Table of volume per atom, effective electron mass, minimum direct gap and effective hole mass for crystals that contain lead

PBE+D3(BJ) calculations in VASP 6.6.1 supplied the volume per atom, effective electron mass, minimum direct gap and effective hole mass of the 11 crystals that contain lead in the following table.

```
crystal,volume per atom (Å³),electron mass (mₑ),minimum direct gap (eV),hole mass (mₑ)
SnPbI4 (P2/m),41.00,0.31,1.88,0.696
SiPbI6 (C2),39.17,0.93,0.83,0.846
Hg2PbI6 (R3m),37.65,0.48,1.38,0.868
HgPbTeSe (P6_3mc),35.22,0.61,0.63,0.528
SnPbBr6 (R3),34.10,1.21,1.67,1.563
PbBi4Te7 (P-3m1),33.67,0.11,0.34,0.079
SnPbCl6 (R3),29.44,1.40,2.71,2.434
ZnPbNCl (P3m1),22.59,0.34,1.79,1.132
Sr2SnPbF8 (P4mm),16.37,0.66,3.43,2.250
Nb2PbAs2O9 (I4/mmm),12.49,0.46,1.28,1.998
PbGeO3 (Cmcm),12.40,0.59,1.87,1.212
```

The effective hole mass and the minimum direct gap broadly go together: crystals whose effective hole mass is larger mostly have a larger minimum direct gap. An exception is Nb2PbAs2O9: its effective hole mass is larger than that of SnPbI4 (1.998 mₑ against 0.696 mₑ), yet its minimum direct gap is smaller (1.28 eV against 1.88 eV). The largest effective hole mass belongs to SnPbCl6 (2.434 mₑ) and the smallest to PbBi4Te7 (0.079 mₑ). For the 4 crystals that contain tin, the mean effective hole mass comes to 1.736 mₑ. The remaining crystals average 0.952 mₑ.